We report the volume per atom and density of 10 crystals of space group I4/mmm. The values were obtained from PBEsol calculations in CP2K 2026.2. Unlike the other columns, the mean atomic mass was not calculated but taken from the formula.

```
crystal,volume per atom (Å³),density (g/cm³),mean atomic mass (u)
LuNi2B2C,10.28,8.773,54.3
Hf3Ti2O10,9.95,8.803,52.7
Ba3Sn2O7,16.03,6.575,63.5
LuYCl2F4,23.88,3.570,51.3
Ti2Al12WMo,15.27,4.753,43.7
Ta2O5,18.53,5.657,63.1
Al2Co,12.58,4.966,37.6
Ta2S5,33.40,3.709,74.6
Ta2Se5,39.02,4.601,108.1
Ta3NbRu4,15.64,13.803,130.0
```

Of all crystals listed, Ta2Se5 has the largest volume per atom (39.02 Å³), while Hf3Ti2O10 has the smallest volume per atom (9.95 Å³). There is a tendency for the volume per atom to be smaller where the density is higher.

The tendency does not hold for Ba3Sn2O7 and Ti2Al12WMo. Although Ba3Sn2O7 has a higher density, 6.575 g/cm³ compared with 4.753 g/cm³, its volume per atom of 16.03 Å³ is larger than the 15.27 Å³ of Ti2Al12WMo. The comparison of Ba3Sn2O7 and Ti2Al12WMo shows that volume per atom alone does not set the density. Ba3Sn2O7 has the larger volume per atom but the heavier atoms, at 63.5 u against 43.7 u. Since density is mean atomic mass over volume per atom, the difference in mass decides the outcome. A further exception is found for Ta2Se5 relative to LuYCl2F4. Its density of 4.601 g/cm³ is higher than the value of 3.570 g/cm³ for LuYCl2F4. Its volume per atom, however, is larger, at 39.02 Å³ compared with 23.88 Å³. Ta2Se5 is denser than LuYCl2F4 despite a larger volume per atom. Its mean atomic mass is 108.1 u, whereas that of LuYCl2F4 is 51.3 u. Density is the ratio of mean atomic mass to volume per atom. The greater mass of Ta2Se5 therefore explains its higher density.

Calculations such as these cannot show whether every crystal in the set can be made. Some are known only on paper.